This data set holds 8 crystals of space group P-3m1 with their density of states near the Fermi level, density and volume per atom, all calculated with PBEsol using GPAW.

| crystal | DOS within 0.2 eV of the Fermi level (states/eV per atom) | density (g/cm³) | volume per atom (Å³) |
|---|---|---|---|
| Ta2Nb | 1.30 | 14.3 | 17.6 |
| IrMo | 0.80 | 16.3 | 14.7 |
| CoNiSn2 | 0.61 | 8.9 | 16.6 |
| Fe2Si | 0.59 | 7.3 | 10.5 |
| ZnCd2TeSe2 | 0.24 | 7.1 | 22.3 |
| Si2C | 0.22 | 2.5 | 15.0 |
| Si3C | 0.21 | 2.7 | 14.5 |
| Hg2PbS3 | 0.14 | 8.9 | 21.9 |

Across these crystals, the density and the volume per atom varied without any clear relation to each other. Densities were computed from two quantities: the mean atomic mass in u and the volume per atom in Å³. Dividing the first by the second and multiplying by 1.6605 gave the density in g/cm³. The mean volume per atom was 13.3 Å³ for the 3 crystals that contain silicon and 18.6 Å³ for the rest. The largest volume per atom in the table belonged to ZnCd2TeSe2 (22.3 Å³), the smallest to Fe2Si (10.5 Å³).